Crystals that contain iridium: volume per atom, density and formation energy

For 15 crystals that contain iridium, the volume per atom, density and formation energy were calculated with PBEsol using VASP 6.6.1. The results are collected in the following table. The mean atomic mass is obtained from the formula of each compound and is therefore not an outcome of the calculations.

| crystal | structure | volume per atom (Å³) | mean atomic mass (u) | density (g/cm³) | formation energy (eV/atom) |
|---|---|---|---|---|---|
| SrEu2IrO6 | Fm-3m | 14.6 | 67.98 | 7.7 | -2.032 |
| IrWO4 | P-42_1m | 11.0 | 73.34 | 11.0 | -1.412 |
| ZrTaIr2Si2 | Pmn2_1 | 15.1 | 118.80 | 13.0 | -1.011 |
| Al6RhIr5 | P4/mmm | 13.3 | 102.16 | 12.7 | -0.970 |
| LuIr | CsCl type | 18.2 | 183.59 | 16.7 | -0.888 |
| CeIr3B2 | P6/mmm | 13.4 | 123.07 | 15.3 | -0.667 |
| Co2Ni4PtIrSi8 | Cm | 12.5 | 60.29 | 8.0 | -0.641 |
| RhIr3Sb4Se4 | R3 | 19.7 | 123.54 | 10.4 | -0.517 |
| TiPdIr2Si4 | Pm | 14.2 | 81.38 | 9.5 | -0.496 |
| ZrIr6Si3Ge3 | P-6m2 | 15.2 | 118.98 | 13.0 | -0.389 |
| Ga2CuIr | Heusler | 13.6 | 98.80 | 12.1 | -0.214 |
| TiNiIrRu | P4mm | 13.3 | 99.96 | 12.5 | -0.194 |
| In2Cd4AgIr | R3m | 19.2 | 122.42 | 10.6 | 0.113 |
| IrPb | P6/mmm | 21.1 | 199.71 | 15.7 | 0.318 |
| IrPb | R-3m | 19.2 | 199.71 | 17.3 | 0.621 |

The highest density in the table belongs to IrPb (R-3m) (17.3 g/cm³), whereas the lowest density is found for SrEu2IrO6 (7.7 g/cm³). The density and the mean atomic mass show a broad tendency to go together. Crystals with a higher density mostly also have a higher mean atomic mass. A counterexample is provided by Al6RhIr5 and RhIr3Sb4Se4. The former has the higher density, 12.7 g/cm³ as opposed to 10.4 g/cm³, but the lower mean atomic mass, 102.16 u as opposed to 123.54 u. RhIr3Sb4Se4 has the heavier atoms, yet it is less dense than Al6RhIr5. Its atoms take up more room (19.7 Å³ against 13.3 Å³ per atom), and that accounts for the difference in density. The comparison between TiNiIrRu and In2Cd4AgIr yields an additional exception, since TiNiIrRu combines the higher density (12.5 g/cm³ versus 10.6 g/cm³) with a mean atomic mass that is lower than that of In2Cd4AgIr (99.96 u versus 122.42 u). Although the atoms of In2Cd4AgIr are heavier than those of TiNiIrRu, In2Cd4AgIr has the lower density. This follows entirely from the volume per atom, which is 19.2 Å³ for In2Cd4AgIr and 13.3 Å³ for TiNiIrRu.